### Table of volume per atom and minimum direct gap for crystals that contain bismuth

This table gathers calculated volume per atom and minimum direct gap for 20 crystals that contain bismuth. The calculations were done in the unnamed plane-wave code with r2SCAN. The mean atomic mass in the table is not a result of the calculations. It follows directly from the formula.

| crystal | mean atomic mass (u) | volume per atom (Å³) | minimum direct gap (eV) |
|---|---|---|---|
| Al3BiO6 (R3) | 38.59 | 9.984 | 3.292 |
| KTi2BiO6 (Fm-3m) | 43.98 | 11.786 | 2.173 |
| LiGe2BiO6 (P4/mmm) | 45.72 | 10.515 | 2.894 |
| LaAl2BiO6 (P-3m1) | 49.78 | 13.195 | 3.000 |
| AlBiO3 (R-3) | 56.79 | 15.037 | 3.873 |
| Ca4BiPO (I4mm) | 59.47 | 24.388 | 1.575 |
| ScBiO3 (Pnma) | 60.39 | 13.076 | 3.382 |
| NbBiO4 (Cmc2_1) | 60.98 | 13.905 | 3.151 |
| Sr3Bi2O8 (R-3m) | 62.22 | 16.884 | 1.735 |
| GaBiO3 (I4/mcm) | 65.34 | 11.511 | 2.002 |
| CaMgBiF (P4/nmm) | 73.09 | 22.380 | 1.241 |
| Ba2TaBiO6 (Pmm2) | 76.06 | 17.666 | 2.659 |
| LaLu2BiO6 (P-3m1) | 79.38 | 15.938 | 2.281 |
| RbBiO2 (R-3m) | 81.61 | 18.581 | 2.002 |
| CuBiS2 (I-42d) | 84.16 | 24.194 | 0.427 |
| SrBiIO2 (Cmcm) | 91.10 | 23.319 | 3.761 |
| Bi2O3 (P-3m1) | 93.19 | 15.322 | 1.925 |
| LiBiTe2 (R-3m) | 117.78 | 29.925 | 1.469 |
| GeBi2Te3Se (Imm2) | 136.05 | 33.500 | 0.199 |
| Tl2BiSbTe4 (C2/m) | 156.24 | 34.917 | 0.468 |

Crystals with a higher mean atomic mass mostly have a larger volume per atom as well. Bi2O3 and Ca4BiPO go against this. Although Bi2O3 has the higher mean atomic mass of the two, 93.19 u against 59.47 u, its volume per atom is smaller, 15.322 Å³ against 24.388 Å³. A similar exception appears for GaBiO3 and AlBiO3. Here the mean atomic mass of GaBiO3 is higher, 65.34 u against 56.79 u for AlBiO3, but the volume per atom of GaBiO3 is smaller: 11.511 Å³ compared with 15.037 Å³.